# Computed values of electron affinity, ionisation energy and band gap in films with (110) faces that contain tellurium

The table lists electron affinity, ionisation energy and band gap for 8 films with (110) faces that contain tellurium. All values were calculated with PBE in GPAW 26.7.0. The calculations start from structures that had already been relaxed with PBEsol.

| crystal | crystal structure | film | electron affinity (eV) | ionisation energy (eV) | band gap (eV) |
|---|---|---|---|---|---|
| InTe(110) | C2/m | 8.3 Å | 4.7 | 5.155 | 0.4 |
| Pb3TeSe2(110) | I4/mmm | 12.5 Å | 3.6 | 4.350 | 0.7 |
| PbTe(110) | rock salt | 18.2 Å | 3.7 | 4.489 | 0.8 |
| In2TeS(110) | Pmn2_1 | 7.8 Å | 4.6 | 5.410 | 0.8 |
| Pb5TeSe4(110) | C2/m | 8.2 Å | 3.4 | 4.447 | 1.0 |
| LiAgTe(110) | half-Heusler | 11.5 Å | 3.1 | 4.292 | 1.2 |
| ZnCdTe2(110) | I-42d | 8.9 Å | 3.6 | 5.229 | 1.7 |
| AlCuTe2(110) | I-42d | 4.2 Å | 3.4 | 5.251 | 1.8 |

The largest band gap in the table is that of AlCuTe2(110), 1.8 eV. The smallest is that of InTe(110), 0.4 eV. The data show an inverse tendency. A larger band gap generally comes with a smaller electron affinity. ZnCdTe2(110) and Pb5TeSe4(110) are an example of an exception. Although the band gap of ZnCdTe2(110) is larger, at 1.7 eV against 1.0 eV, its electron affinity is larger, at 3.6 eV against 3.4 eV.